# Point defects in crystals that contain phosphorus: maximum gap near the Fermi level, change in volume per atom, maximum atomic spin moment and distance to the site's neighbours

The values in the table are not measured but calculated: maximum gap near the Fermi level, change in volume per atom, maximum atomic spin moment and distance to the site's neighbours for 6 point defects in crystals that contain phosphorus, obtained with r2SCAN in the unnamed plane-wave code.

```
crystal	crystal structure	defect	max. gap near the Fermi level (eV)	change in volume (%)	max. spin moment of an atom (μB)	mean distance to neighbours (Å)
SnP2O7	P-1	F-doped, cell of 40 atoms	2.8	2.064	0.142	1.5405
CuPN2	I-42d	Al-doped, cell of 32 atoms	2.2	1.854	0.207	1.8379
Mg2InPN4	Pmn2_1	Hg-doped, cell of 64 atoms	1.8	0.471	0.346	2.3178
MgGeP2	I-42d	10% Ag	1.3	-0.464	0.122	2.4953
CdSiP2	I-42d	Bi-doped, cell of 40 atoms	0.5	1.315	0.188	2.7676
GaP	zinc blende	Se-doped, cell of 32 atoms	0.5	1.835	0.310	2.6029
```

If we order the crystals by distance to the site's neighbours, the maximum gap near the Fermi level mostly falls along the list.